**Point defects in crystals that contain molybdenum compared by density of states near the Fermi level and defect formation energy**

The table below lists the calculated density of states near the Fermi level and defect formation energy of 10 point defects in crystals that contain molybdenum. All values were obtained with PBE+D3(BJ) in the unnamed code.

```
crystal    crystal structure                                             defect  DOS within 0.4 eV of the Fermi level (states/eV per atom)  defect formation energy (eV)
TaMoS4                 P-6m2                 S-on-Mo antisite, cell of 24 atoms                                                       0.45                           5.4
Ta2WMoS8                  Cm          S vacancy (site 7 of 8), cell of 23 atoms                                                       0.45                           3.3
VMoTe2S2                P3m1                 V-on-Mo antisite, cell of 24 atoms                                                       0.49                           0.0
TaMoSe2S2              P-6m2                       Ta vacancy, cell of 23 atoms                                                       0.40                           5.7
WMoTe4                P2_1/m                   H interstitial, cell of 25 atoms                                                       0.34                           0.4
NbW2MoS8                Pmm2    S-on-W antisite (site 1 of 2), cell of 24 atoms                                                       0.19                           4.6
TaMo3S8                 Pmm2          S vacancy (site 1 of 4), cell of 23 atoms                                                       0.32                           3.5
VMoS4                  P-6m2         S vacancy (next to 3 Mo), cell of 23 atoms                                                       0.36                           3.3
TiReMo2S8               Pmm2  Ti-on-Mo antisite (site 1 of 2), cell of 24 atoms                                                       0.31                          -2.3
NbMoS4                 P-6m2                  Mo interstitial, cell of 25 atoms                                                       0.36                          -0.4
```

For these crystals, knowing the density of states near the Fermi level says little about the defect formation energy. The density of states near the Fermi level ranges from 0.19 states/eV per atom for the S-on-W antisite in NbW2MoS8 to 0.49 states/eV per atom for the V-on-Mo antisite in VMoTe2S2.

The defect energies are for neutral defects, with atoms exchanged with the pure elements.